### Table of Debye temperature, bulk modulus, elastic constant C44 and density for crystals of space group P4/mmm that contain oxygen

PBEsol calculations in the unnamed plane-wave code supplied the Debye temperature, bulk modulus, elastic constant C44 and density of the 13 crystals of space group P4/mmm that contain oxygen in the following table.

| crystal | elastic Debye temperature (K) | bulk modulus (GPa) | C44 (GPa) | density (g/cm³) |
|---|---|---|---|---|
| SrCaTi2O6 | 724.04 | 187.87 | 102.6 | 4.6 |
| Ca3MgO4 | 700.77 | 120.02 | 83.5 | 3.4 |
| BaNaTi2O6 | 651.80 | 168.93 | 89.3 | 4.9 |
| ZrAl2PbO6 | 640.54 | 206.39 | 137.0 | 7.3 |
| SrMgO2 | 566.97 | 111.89 | 73.0 | 4.3 |
| Sr2Ti2O5 | 564.95 | 142.44 | 68.0 | 5.1 |
| SrCaSn2O6 | 548.09 | 160.00 | 72.3 | 5.8 |
| SrCaRu2O6 | 508.48 | 187.29 | 54.8 | 6.0 |
| Ce3ZrO8 | 494.62 | 206.33 | 55.2 | 7.1 |
| BaCaHf2O6 | 477.72 | 170.19 | 61.3 | 7.5 |
| Y2Sc2O | 385.24 | 74.21 | 60.6 | 4.5 |
| Zr2Hf2O | 339.48 | 140.80 | 88.4 | 10.3 |
| LuBi2ClO4 | 284.33 | 79.43 | 24.8 | 9.0 |

The elastic constant C44 and the Debye temperature broadly go together: crystals whose elastic constant C44 is higher mostly have a higher Debye temperature. An exception is Zr2Hf2O: its elastic constant C44 is higher than that of Sr2Ti2O5 (88.4 GPa against 68.0 GPa), yet its Debye temperature is lower (339.48 K against 564.95 K). The elastic constant C44 ranges from 24.8 GPa for LuBi2ClO4 to 137.0 GPa for ZrAl2PbO6. BaNaTi2O6 and Zr2Hf2O have almost the same elastic constant C44 (89.3 GPa and 88.4 GPa) but a clearly different Debye temperature (651.80 K and 339.48 K). For the 3 crystals that contain zirconium, the mean elastic constant C44 comes to 93.5 GPa. The remaining crystals average 69.0 GPa.